### Computed surface energy, electron affinity and minimum direct gap for films that contain antimony

For 10 films that contain antimony, the surface energy, electron affinity and minimum direct gap were calculated with r2SCAN using VASP 6.6.1, and the results are given in the table.

| crystal | crystal structure | film | surface energy (J/m²) | electron affinity (eV) | minimum direct gap (eV) |
|---|---|---|---|---|---|
| Al3Ga2Sb4P(11-20) | R3m | 4.2 Å | 0.486 | 3.7 | 1.81 |
| GaIn2Sb3(100) | Imm2 | 4.5 Å | 0.390 | 3.8 | 1.56 |
| In3Sb2As(100) | I-4m2 | 4.5 Å | 0.395 | 3.9 | 1.12 |
| AlGa4Sb2As3(11-20) | R3m | 8.3 Å | 0.576 | 4.0 | 1.41 |
| MgGeSb2(11-20) | P3m1 | 4.4 Å | 0.304 | 4.3 | 1.13 |
| GaInSb2(11-20) | R3m | 6.8 Å | 0.495 | 4.5 | 0.67 |
| Ga2In2SbAs3(010) | Cm | 6.3 Å | 0.528 | 4.6 | 0.75 |
| AlGa4Sb5(100) | Imm2 | 6.5 Å | 0.615 | 4.6 | 0.47 |
| Ga5Sb2As2P(11-20) | R3m | 6.2 Å | 0.628 | 4.7 | 0.57 |
| RhSbS(001) | P2_13 | 9.0 Å | 1.046 | 4.7 | 0.47 |

Crystals with a larger electron affinity tend to have a smaller minimum direct gap. The tendency does not hold for Ga5Sb2As2P(11-20) and AlGa4Sb5(100). With an electron affinity of 4.7 eV, Ga5Sb2As2P(11-20) exceeds AlGa4Sb5(100) (4.6 eV), but its minimum direct gap, 0.57 eV, is larger than that of AlGa4Sb5(100), 0.47 eV.